# Data set: mean nearest-neighbour distance, c-axis product of resistivity and mean free path and c-axis Drude plasma energy of crystals of space group P-6m2 that contain iridium

What follows is a table of mean nearest-neighbour distance, c-axis product of resistivity and mean free path and c-axis Drude plasma energy for 6 crystals of space group P-6m2 that contain iridium, computed with the unnamed code at the r2SCAN level.

| crystal | mean nearest-neighbour distance (Å) | c-axis product of resistivity and mean free path (×10⁻¹⁶ Ω m²) | c-axis Drude plasma energy (eV) |
|---|---|---|---|
| Ag3Ir | 2.7844 | 16.85 | 5.5 |
| Pt3Ir | 2.7433 | 6.42 | 6.1 |
| IrMo3 | 2.7412 | 8.98 | 5.1 |
| Ir3Mo | 2.7033 | 8.69 | 5.0 |
| IrRu3 | 2.6393 | 5.81 | 7.2 |
| IrRu5 | 2.6362 | 5.00 | 8.1 |

Across the table, crystals with a larger mean nearest-neighbour distance tend to have a larger c-axis product of resistivity and mean free path as well, although the trend is not strict. One departure from this trend is Pt3Ir: its mean nearest-neighbour distance of 2.7433 Å is larger than that of IrMo3 (2.7412 Å), yet its c-axis product of resistivity and mean free path, 6.42 ×10⁻¹⁶ Ω m², is smaller than the 8.98 ×10⁻¹⁶ Ω m² of IrMo3. Of all entries, Ag3Ir has the largest mean nearest-neighbour distance, at 2.7844 Å, while IrRu5 has the smallest mean nearest-neighbour distance, at 2.6362 Å.